Crystals of space group Pm that contain nitrogen: mean nearest-neighbour distance, density and minimum direct gap

This table contains calculated mean nearest-neighbour distance, density and minimum direct gap for 12 crystals of space group Pm that contain nitrogen. Method: PBE. Program: GPAW. Some of these crystals exist only on paper, and calculations of this kind do not show which of them can be made.

| crystal | mean nearest-neighbour distance (Å) | density (g/cm³) | minimum direct gap (eV) |
|---|---|---|---|
| Ge5SnN8 | 1.87 | 5.22 | 1.26 |
| Si4GeSnN8 | 1.78 | 4.11 | 2.67 |
| AlInB2N4 | 1.62 | 4.35 | 0.82 |
| HfGe2N4 | 1.90 | 6.35 | 1.23 |
| Ge3Sn3N8 | 1.91 | 5.48 | 0.54 |
| AlGaIn2N4 | 2.00 | 5.87 | 0.82 |
| HfGe5N8 | 1.87 | 5.71 | 1.46 |
| HfSi3GeSnN8 | 1.81 | 5.15 | 2.01 |
| GeSn5N8 | 2.00 | 5.71 | 0.17 |
| Hf5GeN8 | 2.02 | 8.17 | 1.27 |
| ScAl2BN4 | 1.77 | 3.38 | 2.56 |
| ScIn2BN4 | 1.86 | 5.47 | 0.98 |

The density is highest for Hf5GeN8 (8.17 g/cm³) and lowest for ScAl2BN4 (3.38 g/cm³). A larger mean nearest-neighbour distance mostly goes with a higher density in this set. The tendency does not hold in every case. Compare GeSn5N8 and HfGe2N4: the former has the larger mean nearest-neighbour distance (2.00 Å against 1.90 Å), but its density is lower (5.71 g/cm³ against 6.35 g/cm³). Splitting the table into the 4 crystals that contain hafnium and the rest gives a mean density of 6.34 g/cm³ for the first group and 4.95 g/cm³ for the second.